Calculations with HSE06@PBE in GPAW gave the electron affinity, minimum direct gap and ionisation energy of 15 films that contain calcium, which are collected in the table below. The crystal structures had been relaxed with r2SCAN before these calculations were made.

```
crystal         crystal structure    film  electron affinity (eV)  minimum direct gap (eV)  ionisation energy (eV)
Ca2ZnN2(100)               I4/mmm   3.6 Å                     1.4                     1.25                    2.69
Ca2Si(111)           antifluorite   4.1 Å                     2.0                     1.38                    2.93
CaLiN(010)                   Pnma   7.3 Å                     2.1                     1.84                    3.78
SrCaTe2(110)               P4/mmm  12.9 Å                     2.4                     2.68                    5.04
CaZn2P2(10-11)              P-3m1   9.2 Å                     3.5                     1.82                    5.35
Ca2TeSe(11-20)                R3m   4.7 Å                     2.6                     3.40                    5.87
CaH2(010)                    Pnma   3.6 Å                     1.3                     5.04                    6.17
Ca2PbO4(010)                 Pbam   9.7 Å                     3.3                     3.19                    6.19
CaI2(001)                    Pnnm  13.7 Å                     2.0                     4.78                    6.75
CaLi2SiO4(100)              I-42m   5.0 Å                     2.7                     5.20                    7.87
CaCl2(111)               fluorite   7.6 Å                     1.9                     6.82                    8.34
CaSO4(100)                   Cmcm   3.5 Å                     1.6                     6.83                    8.43
CaMoO4(001)                I4_1/a   5.7 Å                     3.0                     5.51                    8.52
CaF2(010)                  Pmc2_1  12.5 Å                     1.7                     8.02                    9.69
CaZnF4(001)                I4_1/a   5.5 Å                     2.6                     7.55                   10.17
```

No crystal in the table exceeded CaZn2P2(10-11) in electron affinity (3.5 eV), and none fell below CaH2(010) (1.3 eV). The values did not reveal any clear connection between the electron affinity and the minimum direct gap.